For 8 crystals of space group Pm that contain carbon, the density of states near the Fermi level and formation energy were calculated with r2SCAN, using GPAW. The values are given in the table below. The mean atomic mass is included for reference. It is obtained from the formula, not from the calculations.

```
crystal     DOS within 0.2 eV of the Fermi level (states/eV per atom)  formation energy (eV/atom)  mean atomic mass (u)
Hf6CN3                                                          0.377                      -1.456                112.50
Ta2NbCN2                                                        0.209                      -1.033                 82.47
Nb2WCN2                                                         0.172                      -0.783                 68.28
NbW2CN2                                                         0.315                      -0.502                 83.44
HfSi3Ge2C2                                                      0.080                       0.084                 54.00
TaSi3Ge2C2                                                      0.290                       0.267                 54.31
Si4Sn3C                                                         0.182                       0.332                 60.06
Si3Ge2PbC2                                                      0.027                       0.377                 57.59
```

In this set, the formation energy is highest for Si3Ge2PbC2 and lowest for Hf6CN3, with values of 0.377 eV/atom and -1.456 eV/atom. A higher formation energy tends to go with a lower mean atomic mass in this table. An exception is found in Si4Sn3C and HfSi3Ge2C2: Si4Sn3C has the higher formation energy of the two (0.332 eV/atom against 0.084 eV/atom), yet its mean atomic mass is higher than that of HfSi3Ge2C2 (60.06 u against 54.00 u). For the 4 crystals that contain silicon, the mean formation energy is 0.265 eV/atom. For the remaining crystals it is -0.944 eV/atom.